This table covers 17 crystals that contain iodine. The mean nearest-neighbour distance, effective electron mass and band gap shown for each were calculated with PBEsol, with VASP as the code.

```
crystal        structure  mean nearest-neighbour distance (Å)  electron mass (mₑ)  band gap (eV)
LiSe3I              P6_3                               2.6189                 0.6            1.3
CsKAg4IBrCl4          Pm                               2.7180                 0.4            2.1
CsInI4              Cmmm                               3.0202                 0.3            1.1
Li3IBr2           I4/mmm                               2.6730                 0.3            4.3
CsSrI3                Cm                               3.3351                 0.3            3.7
K3BaSe2I          P4/mmm                               3.3083                 0.3            1.0
RbZnH2I3O             Cc                               2.0209                 0.3            2.8
Na4IBr3            Pm-3m                               3.0282                 0.3            3.9
InTl2I3             Cmmm                               3.5677                 0.3            0.9
Cs2AgBiI2Br4      I4/mmm                               3.0482                 0.2            0.8
NaAg2IBr2           P3m1                               2.8881                 0.2            1.2
Cs2Pb2IBr2Cl3       Fmmm                               3.1179                 0.2            1.5
Zn2PI               P3m1                               2.3965                 0.2            0.7
K2LuAuI6           Fm-3m                               3.1704                 0.2            0.7
CsNaPb2I6         P4/mmm                               3.3654                 0.2            1.2
ZnHgPI              Pmm2                               2.4637                 0.2            1.2
CuAg3I4            P-43m                               2.6625                 0.1            1.1
```

The mean nearest-neighbour distance is largest for InTl2I3 (3.5677 Å) and smallest for RbZnH2I3O (2.0209 Å). Comparing the band gap with the mean nearest-neighbour distance across the table shows no clear pattern.

As usual with PBEsol, the calculated band gaps tend to fall below the measured values.